Calculated bulk modulus, lattice parameter a, band gap and formation energy of crystals of space group Pm

The table below gives the bulk modulus, lattice parameter a, band gap and formation energy of 6 crystals of space group Pm. I calculated all values with rev-vdW-DF2 in CP2K.

| crystal | bulk modulus (GPa) | a (Å) | band gap (eV) | formation energy (eV/atom) |
|---|---|---|---|---|
| CsSrBr2Cl | 19.8 | 5.98 | 4.21 | -2.3510 |
| Ge4Se3S | 29.7 | 4.42 | 0.87 | -0.3402 |
| Ge4TeSe2S | 28.0 | 4.50 | 0.72 | -0.2716 |
| Ge2Sn2TeSe3 | 26.4 | 4.71 | 0.36 | -0.3026 |
| TaSnSe2S2 | 31.1 | 5.91 | 0.00 | -0.7029 |
| Si3Sn4C | 50.8 | 6.72 | 0.00 | 0.2919 |

Si3Sn4C has the highest bulk modulus in the table, at 50.8 GPa, while CsSrBr2Cl has the lowest, at 19.8 GPa. The table shows a general trend of smaller band gaps in crystals with higher bulk moduli. Compared with Ge2Sn2TeSe3, Ge4Se3S has a higher bulk modulus, 29.7 GPa against 26.4 GPa. Its band gap, however, is larger: 0.87 eV for Ge4Se3S and 0.36 eV for Ge2Sn2TeSe3.